# Crystals of space group P-4m2 compared by elastic constant C44 and bulk modulus

For 9 crystals of space group P-4m2, the table gives elastic constant C44 and bulk modulus. Everything in it was computed with PBE in the unnamed plane-wave code.

| crystal | C44 (GPa) | bulk modulus (GPa) |
|---|---|---|
| Al2GaTlSb4 | 30 | 42.06 |
| MnHgS2 | 23 | 55.66 |
| La2FeCoSi2 | 28 | 56.13 |
| Ga3AlAs4 | 51 | 62.77 |
| Al2AsP | 55 | 74.74 |
| MgZnO2 | 71 | 121.17 |
| Al2Ga3InN6 | 129 | 168.87 |
| GaAlN2 | 158 | 182.72 |
| B2PN | 237 | 220.51 |

The highest elastic constant C44 here belongs to B2PN, at 237 GPa. The lowest elastic constant C44 belongs to MnHgS2, at 23 GPa. Crystals with a higher elastic constant C44 mostly have a higher bulk modulus as well, though not in every case.

It doesn't hold for Al2GaTlSb4 and MnHgS2. With 30 GPa against 23 GPa, Al2GaTlSb4 has the higher elastic constant C44 of the two, yet its bulk modulus (42.06 GPa) is lower than that of MnHgS2 (55.66 GPa). The mean elastic constant C44 is 175 GPa among the 3 crystals that contain nitrogen and 43 GPa among the remaining ones.